### Calculated defect formation energy, maximum shift of a host atom and density of states near the Fermi level for point defects in crystals that contain iron

Below are 11 point defects in crystals that contain iron. For each, the table gives defect formation energy, maximum shift of a host atom and density of states near the Fermi level as calculated with PBEsol in VASP.

\begin{tabular}{lrrrrr}
\hline
crystal & crystal structure & defect & defect formation energy (eV) & max. shift of a host atom (Å) & DOS within 0.4 eV of the Fermi level (states/eV per atom) \\
\hline
AlFeCo2 & Heusler & Fe-on-Al antisite, cell of 32 atoms & 1.37 & 0.034 & 0.471 \\
BaAl9Fe2 & P6/mmm & O interstitial, cell of 25 atoms & -1.34 & 0.251 & 0.473 \\
Al3FeCo2Ni2 & I4mm & Ni vacancy, cell of 31 atoms & 1.33 & 0.099 & 0.615 \\
FeSiAs & half-Heusler & As-on-Si antisite, cell of 24 atoms & 0.34 & 0.051 & 0.618 \\
Fe3CoB4 & Amm2 & C interstitial, cell of 25 atoms & 3.00 & 0.231 & 0.636 \\
Mn2FeSe2S & P3m1 & Mn-on-S antisite, cell of 24 atoms & 1.71 & 0.507 & 0.819 \\
FeNi3 & Cu3Au type & Fe-on-Ni antisite, cell of 32 atoms & 0.53 & 0.007 & 0.861 \\
Fe3Co2Ni & P4/mmm & Fe-on-Ni antisite, cell of 24 atoms & -0.23 & 0.023 & 0.976 \\
FeNi & R-3m & O interstitial, cell of 33 atoms & -0.28 & 0.130 & 1.110 \\
MnFe3 & P4/mmm & Mn vacancy, cell of 31 atoms & 2.29 & 0.056 & 1.268 \\
Fe3Ni & Cu3Au type & O interstitial, cell of 33 atoms & -0.51 & 0.142 & 1.356 \\
\hline
\end{tabular}

The defect formation energy of the C interstitial in Fe3CoB4 is 3.00 eV, the highest here. The defect formation energy of the O interstitial in BaAl9Fe2 is -1.34 eV, the lowest here. Sorting by density of states near the Fermi level does not put the defect formation energy in any clear order. The density of states near the Fermi level is almost equal for the Fe-on-Al antisite in AlFeCo2 (0.471 states/eV per atom) and the O interstitial in BaAl9Fe2 (0.473 states/eV per atom). The defect formation energy is not: 1.37 eV against -1.34 eV. Defect energies are for neutral defects, with atoms exchanged with the pure elements.